### Computed mean nearest-neighbour distance and surface energy for films with (10-10) faces that contain hafnium

In the following table, 17 films with (10-10) faces that contain hafnium are compared by their mean nearest-neighbour distance and surface energy, as calculated with PET-OMat-S in UPET.

| crystal | crystal structure | film | mean nearest-neighbour distance (Å) | surface energy (J/m²) |
|---|---|---|---|---|
| Hf3As2S3(10-10) | P-62m | 12.4 Å | 2.485 | 1.22 |
| HfSi(10-10) | NiAs type | 6.5 Å | 2.668 | 1.30 |
| HfN(10-10) | NiAs type | 8.1 Å | 2.217 | 1.53 |
| HfAl2(10-10) | P6_3/mmc | 13.5 Å | 2.739 | 1.61 |
| ZrHfSn(10-10) | P-62m | 20.0 Å | 2.929 | 1.65 |
| Hf2S(10-10) | P6_3/mmc | 5.9 Å | 2.549 | 1.86 |
| HfGaCo(10-10) | P-62m | 11.9 Å | 2.525 | 1.96 |
| Hf(10-10) | hcp | 10.9 Å | 3.088 | 1.98 |
| HfAlNi(10-10) | P-62m | 17.7 Å | 2.542 | 2.09 |
| HfNi2Sb(10-10) | P6_3/mmc | 3.7 Å | 2.446 | 2.10 |
| Hf2NbN3(10-10) | P-3m1 | 11.0 Å | 2.144 | 2.13 |
| ZrHf2Ta3N6(10-10) | P-62m | 4.6 Å | 2.049 | 2.16 |
| Hf3CN2(10-10) | P-3m1 | 8.4 Å | 2.141 | 2.52 |
| Zr2HfCN2(10-10) | P-3m1 | 5.6 Å | 2.102 | 2.53 |
| ZrHf2CN2(10-10) | P-3m1 | 11.3 Å | 2.175 | 2.54 |
| HfTa2C3(10-10) | P-3m1 | 8.3 Å | 2.096 | 3.45 |
| ZrHf2C3(10-10) | P-3m1 | 5.7 Å | 2.128 | 3.48 |

Crystals with a higher surface energy generally have a smaller mean nearest-neighbour distance. Against this tendency, the mean nearest-neighbour distance of Hf(10-10) is larger than that of Hf3As2S3(10-10), 3.088 Å as opposed to 2.485 Å, even though Hf(10-10) has the higher surface energy of the two (1.98 J/m² as opposed to 1.22 J/m²). The 5 crystals that contain carbon have a mean surface energy of 2.90 J/m², compared with 1.80 J/m² for the rest.